Computed effective electron masses for crystals that contain titanium

The following table gives calculated values of effective electron masses for 12 crystals that contain titanium. The calculations were carried out in GPAW at the WC level. All calculations start from crystal structures that had been relaxed beforehand with PBEsol. The mean atomic mass in the table is not a result of the calculations but follows directly from the chemical formula.

```
crystal             mean atomic mass (u)  electron mass (mₑ)
Ti3SnSe8 (P-4)                        75                 1.0
TiSnPb2O6 (P4mm)                      68                 0.8
Ba2TiSnO6 (Amm2)                      54                 0.4
TiSeS (I2_12_12_1)                    53                 1.3
HfTiSn2O8 (C2/m)                      49                 0.5
HfTiRu2O8 (P4mm)                      46                 1.9
TiWO5 (Pmc2_1)                        45                 0.9
Sr2TiSnO6 (I4/m)                      44                 0.6
Ca2TiSnO6 (P4mm)                      34                 0.7
Li2TiWO6 (P4/m)                       34                 0.5
TiO2 (P3_121)                         27                 1.2
TiO2 (P2_1/c)                         27                 1.8
```

No evident connection between the mean atomic mass and the effective electron mass can be read from the table. The mean effective electron mass amounts to 0.7 mₑ among the 6 crystals that contain tin and to 1.3 mₑ among the remaining ones.